Effective hole mass and mean nearest-neighbour distance for a set of crystals that contain lithium

The table lists the effective hole mass and mean nearest-neighbour distance of 10 crystals that contain lithium. All values were calculated with PBE+D3(BJ) in the unnamed code.

| crystal | structure | hole mass (mₑ) | mean nearest-neighbour distance (Å) |
|---|---|---|---|
| KLiH2O2 | C2 | 3.039 | 1.38 |
| LiAsO2 | P3m1 | 0.456 | 1.93 |
| LiSiH3O3 | Pna2_1 | 2.900 | 1.37 |
| LiSbO2 | P3m1 | 0.412 | 2.10 |
| LiGeH3O3 | Pna2_1 | 2.815 | 1.41 |
| LiYI2F2 | R3m | 0.759 | 2.46 |
| LiBiO2 | P-6m2 | 0.242 | 2.28 |
| Li3AgAuCl5 | Imm2 | 2.136 | 2.51 |
| LiH3CS3 | Pna2_1 | 2.568 | 1.51 |
| LiPO2 | P3m1 | 0.520 | 1.81 |

The mean nearest-neighbour distance ranges from 1.37 Å for LiSiH3O3 to 2.51 Å for Li3AgAuCl5. As a rule here, the mean nearest-neighbour distance is smaller in crystals whose effective hole mass is larger. Compare Li3AgAuCl5 with LiAsO2. With 2.136 mₑ against 0.456 mₑ, Li3AgAuCl5 has the larger effective hole mass. Its mean nearest-neighbour distance, however, is larger, at 2.51 Å against 1.93 Å. The mean nearest-neighbour distance grows steadily along LiPO2 1.81 Å, LiAsO2 1.93 Å, LiSbO2 2.10 Å, where one element moves down its group.